For 10 point defects in crystals that contain cadmium I computed defect formation energy, maximum shift of a host atom and outward shift of the neighbours at the PET-OMat-S level in UPET 0.3.1. The table gives the values.

\begin{tabular}{lrrrrr}
\hline
crystal & crystal structure & defect & defect formation energy (eV) & max. shift of a host atom (Å) & mean outward shift of neighbours (Å) \\
\hline
MgCd3Te4 & P3m1 & Cd-on-Mg antisite, cell of 32 atoms & 0.837 & 0.054 & 0.04 \\
ZnCd3Te4 & P3m1 & Cd-on-Zn antisite, cell of 32 atoms & -0.096 & 0.141 & 0.12 \\
CaCd3 & Cu3Au type & Cd vacancy, cell of 31 atoms & 0.636 & 0.152 & 0.05 \\
CdZnS2 & P-4m2 & Cd-on-Zn antisite, cell of 32 atoms & 0.340 & 0.165 & 0.17 \\
Li2ZnCdP2 & R3m & Zn vacancy, cell of 23 atoms & 2.360 & 0.208 & 0.09 \\
CdSe & zinc blende & Cd-on-Se antisite, cell of 32 atoms & 1.898 & 0.237 & 0.24 \\
ZnCdSe2 & R3m & Cd vacancy, cell of 27 atoms & 2.999 & 0.305 & -0.24 \\
MgCdTe2 & R3m & Cd-on-Te antisite (next to 1 Cd and 3 Mg), −2\% biaxial strain in the (0001) plane, cell of 28 atoms & 3.383 & 0.333 & 0.00 \\
Cd2SeS & Pm & S vacancy (site 4 of 4), cell of 31 atoms & 2.514 & 0.809 & -0.21 \\
Cd4Se3S & P3m1 & S vacancy, cell of 31 atoms & 2.619 & 0.809 & -0.18 \\
\hline
\end{tabular}

The largest value of outward shift of the neighbours in this set, 0.24 Å, is that of the Cd-on-Se antisite in CdSe. The smallest, -0.24 Å, is that of the Cd vacancy in ZnCdSe2. Sorting by outward shift of the neighbours shows a tendency: the crystals with a larger outward shift of the neighbours mostly have a lower defect formation energy. The Zn vacancy in Li2ZnCdP2 and the Cd-on-Mg antisite in MgCd3Te4 are an exception. The Zn vacancy in Li2ZnCdP2 has the larger outward shift of the neighbours (0.09 Å against 0.04 Å). Yet its defect formation energy is higher, at 2.360 eV against 0.837 eV. I separated the 4 crystals that contain selenium from the rest. Their mean outward shift of the neighbours is -0.10 Å, that of the rest 0.08 Å.

The defects are neutral, and their energies are for atoms exchanged with the pure elements.